For 12 crystals of space group P-4m2, the table gives the band gaps obtained from revPBE calculations in PySCF. The crystal structures had been relaxed with PBEsol before these calculations. The mean atomic mass is not a calculated result but follows from the formula.

\begin{tabular}{lrr}
\hline
crystal & band gap (eV) & mean atomic mass (u) \\
\hline
ScNbO4 & 1.8 & 34 \\
YNbO4 & 1.7 & 41 \\
GeSiC2 & 1.6 & 31 \\
LaNbO4 & 1.4 & 49 \\
LuNbO4 & 1.3 & 55 \\
InAlSb2 & 0.6 & 96 \\
TiSiC2 & 0.4 & 25 \\
In2AsP & 0.2 & 84 \\
AlGaIn2Sb4 & 0.2 & 102 \\
Fe2Co3Ni3 & 0.0 & 58 \\
HfSiC2 & 0.0 & 58 \\
Gd2AuSn4 & 0.0 & 141 \\
\hline
\end{tabular}

Down one group of the periodic table, the series ScNbO4 1.8 eV, YNbO4 1.7 eV, LaNbO4 1.4 eV shows a band gap that decreases at each step. Where the mean atomic mass is higher, the band gap is usually smaller. An exception is YNbO4 against TiSiC2: YNbO4 has the higher mean atomic mass of the two (41 u against 25 u), yet its band gap of 1.7 eV is larger than that of TiSiC2 (0.4 eV). The 4 crystals that contain niobium have a mean band gap of 1.6 eV, the others one of 0.4 eV.